## Calculated maximum shift of a host atom and outward shift of the neighbours: point defects in crystals that contain phosphorus

Calculated maximum shift of a host atom and outward shift of the neighbours are given here for 8 point defects in crystals that contain phosphorus. The method is SevenNet-0, and the program is SevenNet 0.13.0.

| crystal | crystal structure | defect | max. shift of a host atom (Å) | mean outward shift of neighbours (Å) |
|---|---|---|---|---|
| LiZnP | half-Heusler | Li vacancy, cell of 23 atoms | 0.08 | 0.020 |
| Y2PF3 | Cmmm | P vacancy, cell of 23 atoms | 0.27 | 0.159 |
| In4AsP3 | R3m | In-on-P antisite (site 1 of 3), cell of 32 atoms | 0.25 | 0.161 |
| GaAlP2 | P3m1 | P-on-Ga antisite, cell of 36 atoms | 0.05 | -0.049 |
| Al3B2AsP4 | R3m | P vacancy (site 3 of 4), cell of 39 atoms | 0.44 | 0.437 |
| Ga2In2AsP3 | R3m | In-on-As antisite, cell of 32 atoms | 0.21 | 0.107 |
| NbP | I4_1md | Nb vacancy, +1% biaxial strain in the (001) plane, cell of 35 atoms | 0.05 | -0.042 |
| Nb2AsP | Cm | Nb vacancy (site 4 of 4), cell of 23 atoms | 0.11 | -0.061 |

The table shows a tendency. As the outward shift of the neighbours grows, the maximum shift of a host atom mostly grows as well. The tendency fails for the Nb vacancy in NbP and the Nb vacancy in Nb2AsP. The outward shift of the neighbours is -0.042 Å for the Nb vacancy in NbP and -0.061 Å for the Nb vacancy in Nb2AsP. The maximum shift of a host atom is 0.05 Å for the Nb vacancy in NbP and 0.11 Å for the Nb vacancy in Nb2AsP, so that of the Nb vacancy in NbP is smaller. Of the crystals in the table, the P vacancy in Al3B2AsP4 has the largest outward shift of the neighbours, at 0.437 Å. The smallest outward shift of the neighbours belongs to the Nb vacancy in Nb2AsP, at -0.061 Å.